This entry collects work function, density of states near the Fermi level, mean nearest-neighbour distance and surface energy of 15 films with (10-10) faces. We calculated everything with PBEsol, using the unnamed plane-wave code.

```
crystal           crystal structure    film  work function (eV)  DOS within 0.2 eV of the Fermi level (states/eV per atom)  mean nearest-neighbour distance (Å)  surface energy (J/m²)
Ru(10-10)                       hcp   7.0 Å                4.93                                                      1.402                               2.5962                  3.385
ThInNi(10-10)                 P-62m   6.3 Å                3.10                                                      1.128                               2.7279                  1.612
Ti3Nb3Bi2(10-10)                R32   6.5 Å                3.72                                                      0.956                               2.7227                  1.726
Mn2P(10-10)                   P-62m  15.6 Å                4.42                                                      0.863                               2.2847                  2.366
ThAlRh(10-10)                 P-62m  12.3 Å                2.99                                                      0.708                               2.7130                  1.658
Nb2Al3Ni(10-10)            P6_3/mmc   8.9 Å                4.13                                                      0.657                               2.5530                  2.296
Ni2Cu7(10-10)                 P-31m   7.5 Å                4.45                                                      0.656                               2.4165                  2.236
ZrHf2C3(10-10)                P-3m1   8.5 Å                3.91                                                      0.631                               2.1822                  4.204
Ir3W(10-10)                P6_3/mmc   9.5 Å                5.15                                                      0.604                               2.6573                  3.335
Ta2C(10-10)               CdI2 type  16.1 Å                3.72                                                      0.585                               2.1535                  3.977
HfGaNi(10-10)                 P-62m  11.8 Å                4.08                                                      0.582                               2.5186                  2.436
MnInCu4(10-10)               P6_3mc   4.2 Å                4.32                                                      0.575                               2.4887                  1.467
HfTi2N3(10-10)                P-3m1   5.3 Å                4.12                                                      0.534                               1.9453                  2.977
TiMoN2(10-10)                 P-3m1   4.9 Å                4.39                                                      0.516                               2.0304                  2.128
WMoN2(10-10)                  P-3m1   7.3 Å                4.65                                                      0.399                               2.0932                  2.300
```

The mean nearest-neighbour distance runs from 1.9453 Å for HfTi2N3(10-10) up to 2.7279 Å for ThInNi(10-10). On the whole, crystals with a larger mean nearest-neighbour distance also have a higher density of states near the Fermi level, though not every pair follows this. Ir3W(10-10) and Mn2P(10-10) don't fit this. The mean nearest-neighbour distance of Ir3W(10-10) is larger (2.6573 Å vs. 2.2847 Å), but its density of states near the Fermi level of 0.604 states/eV per atom is lower than the 0.863 states/eV per atom of Mn2P(10-10). A close match in mean nearest-neighbour distance doesn't mean a close density of states near the Fermi level. Compare ThInNi(10-10) (2.7279 Å, 1.128 states/eV per atom) with ThAlRh(10-10) (2.7130 Å, 0.708 states/eV per atom).